Values of minimum direct gaps in crystals of space group Fd-3m

This entry gives the calculated minimum direct gaps for 8 crystals of space group Fd-3m, obtained with SCAN in VASP. Before these calculations, a relaxation with PBEsol fixed the crystal structures. The calculations do not produce the mean atomic mass. The formula alone determines it.

```
crystal,minimum direct gap (eV),mean atomic mass (u)
Ta2Cd2O7,2.99,63.5
Sn2Bi2O7,3.28,69.8
La2Hf2O7,4.93,67.9
Ta2Pb2O7,1.86,80.8
Cd2Sb2O7,1.08,52.8
La2Zr2O7,4.42,52.0
Ta2Hg2O7,1.45,79.6
Ca2Ta2O7,2.62,50.4
```

The minimum direct gap ranges from 1.08 eV for Cd2Sb2O7 to 4.93 eV for La2Hf2O7. The minimum direct gap and the mean atomic mass show no clear relation in this table. The mean minimum direct gap is 2.23 eV for the 4 crystals that contain tantalum and 3.43 eV for all other entries.